The table lists the elastic constant C44, effective electron mass and elastic constant C33 of 6 crystals of space group P4/mmm that contain oxygen. All values were calculated with PBE in CP2K.

\begin{tabular}{lrrr}
\hline
crystal & C44 (GPa) & electron mass (mₑ) & C33 (GPa) \\
\hline
ZrPbSeO2 & 23.24 & 0.136 & 135.4 \\
CaZrSeO2 & 29.06 & 0.450 & 139.1 \\
Sr2TiPbO6 & 69.71 & 0.281 & 251.2 \\
NaLaTi2O6 & 84.54 & 0.606 & 313.6 \\
Ba2ZrHfO6 & 93.60 & 0.492 & 296.4 \\
Ba2NbAlO6 & 119.57 & 0.416 & 203.2 \\
\hline
\end{tabular}

The effective electron mass and the elastic constant C33 tend to rise together. A larger effective electron mass mostly goes with a higher elastic constant C33. Compare CaZrSeO2 and Sr2TiPbO6. CaZrSeO2 has a larger effective electron mass, 0.450 mₑ against 0.281 mₑ. Yet its elastic constant C33 is lower, 139.1 GPa against 251.2 GPa.